Calculations with SIESTA 5.4.2 at the LDA level yielded the volume per atom, maximum atomic spin moment and density reported below for 7 crystals that contain copper. Unlike the other columns, the mean atomic mass was obtained from the formula rather than from the calculations.

| crystal | structure | volume per atom (Å³) | max. spin moment of an atom (μB) | mean atomic mass (u) | density (g/cm³) |
|---|---|---|---|---|---|
| CoCuAu4Sn2 | I4mm | 16.68 | 1.08 | 143.5 | 14.3 |
| InCoCuAu | F-43m | 14.25 | 0.58 | 108.6 | 12.7 |
| Ni2CuAg | F-43m | 11.76 | 0.13 | 72.2 | 10.2 |
| HfIn2Cu2SnO8 | Imm2 | 12.42 | 0.08 | 55.9 | 7.5 |
| MnCu2SnS4 | I-42m | 19.03 | 3.72 | 53.6 | 4.7 |
| InCuSn2O6 | Pmm2 | 13.74 | 0.18 | 51.2 | 6.2 |
| LiCu2F4 | spinel | 10.83 | 0.41 | 30.0 | 4.6 |

In general, a larger volume per atom goes along with a larger maximum atomic spin moment in this set. This trend does not hold for every pair, however. Of HfIn2Cu2SnO8 and LiCu2F4, HfIn2Cu2SnO8 has the larger volume per atom (12.42 Å³ against 10.83 Å³), yet its maximum atomic spin moment (0.08 μB) is smaller than that of LiCu2F4 (0.41 μB). For the 4 crystals that contain tin, the mean volume per atom amounts to 15.47 Å³, whereas the other crystals have a mean of 12.28 Å³.